## How crystals with the cubic perovskite structure that contain oxygen compare in Poisson's ratio, lattice parameter a, density and transverse speed of sound

For 10 crystals with the cubic perovskite structure that contain oxygen, we calculated the Poisson's ratio, lattice parameter a, density and transverse speed of sound with PET-OMAD-S, using UPET 0.3.1, and gathered the results in the table.

| crystal | Poisson's ratio | a (Å) | density (g/cm³) | transverse speed of sound (km/s) |
|---|---|---|---|---|
| SrZrO3 | 0.2617 | 4.13 | 5.4 | 4.08 |
| BaNbO3 | 0.2812 | 4.08 | 6.8 | 3.66 |
| CaNbO3 | 0.3528 | 3.98 | 4.8 | 3.62 |
| ZrSnO3 | 0.3074 | 4.13 | 6.1 | 3.45 |
| GeSnO3 | 0.3197 | 4.01 | 6.2 | 3.34 |
| PbTiO3 | 0.2782 | 3.92 | 8.4 | 3.31 |
| SnPbO3 | 0.2791 | 4.07 | 9.2 | 2.97 |
| HfPbO3 | 0.2835 | 4.11 | 10.4 | 2.90 |
| SrWO3 | 0.3669 | 3.97 | 8.5 | 2.66 |
| CaWO3 | 0.4112 | 3.94 | 7.4 | 2.30 |

- Crystals with a higher transverse speed of sound tend to have a lower density, though not in every case.
- The trend does not hold for SnPbO3 and CaWO3. With 2.97 km/s against 2.30 km/s, SnPbO3 is the one whose transverse speed of sound is higher, but its density is higher (9.2 g/cm³ against 7.4 g/cm³).
- SrZrO3 has the highest transverse speed of sound in the table, at 4.08 km/s, and CaWO3 the lowest, at 2.30 km/s.